This section reports the formation energy, band gap and mean nearest-neighbour distance of 7 crystals that contain sodium. The values were calculated with GPAW, using PBEsol.

| crystal | structure | formation energy (eV/atom) | band gap (eV) | mean nearest-neighbour distance (Å) |
|---|---|---|---|---|
| NaAsF4 | Cmmm | -2.217 | 2.3 | 2.073 |
| Cs2NaInI6 | P4/mmm | -1.226 | 0.0 | 3.132 |
| Na2CdSnS4 | I-42m | -0.778 | 1.9 | 2.596 |
| NaLi5P2 | P3m1 | -0.613 | 0.8 | 2.528 |
| NaLaMg4Bi4 | P2/m | -0.481 | 0.5 | 2.990 |
| Na6SiS | P-6m2 | -0.272 | 0.0 | 2.910 |
| NaLaSi4 | Pmmm | -0.257 | 0.0 | 2.608 |

When the crystals are compared in pairs, the one with the larger band gap usually has the smaller mean nearest-neighbour distance. This does not hold for NaLaMg4Bi4 compared with NaLaSi4. With a larger band gap, 0.5 eV versus 0.0 eV, NaLaMg4Bi4 nonetheless has a larger mean nearest-neighbour distance, 2.990 Å versus 2.608 Å.